The following table gives calculated values of band gap and effective electron mass for 13 crystals of space group C2/m. All calculations used LDA and were run in CP2K 2026.2. Before the calculations, each structure was relaxed using r2SCAN.

```
crystal     band gap (eV)  electron mass (mₑ)
GaInS3              0.364               0.101
GaInCu2O4           0.412               0.447
Mg2Bi2O7            0.508               0.196
ScGaIn2N4           0.806               0.128
ScAlIn2N4           1.461               0.189
CaMgCdO3            1.576               0.311
YScIn2N4            1.784               0.202
Y2InCu3O6           1.795               0.720
Sc2AlIn3N6          1.911               0.217
Mg2Sb2O7            2.137               0.327
Mg2As2O7            3.278               0.388
Zr2Al2O7            3.479               1.270
Mg2P2O7             5.375               0.463
```

At one end of the band gap range stands Mg2P2O7 with 5.375 eV. At the other end stands GaInS3 with 0.364 eV. Crystals with a larger effective electron mass tend to have a larger band gap as well. An exception: GaInCu2O4 has a larger effective electron mass than YScIn2N4 (0.447 mₑ and 0.202 mₑ), but the band gap of GaInCu2O4, 0.412 eV, is smaller than that of YScIn2N4, 1.784 eV. In the series Mg2P2O7 5.375 eV, Mg2As2O7 3.278 eV, Mg2Sb2O7 2.137 eV, Mg2Bi2O7 0.508 eV, one element moves down a group of the periodic table, and the band gap falls at each step. The mean band gap is 0.527 eV over the 3 crystals that contain gallium and 2.330 eV over the rest. Calculations with LDA usually yield band gaps that are smaller than measured.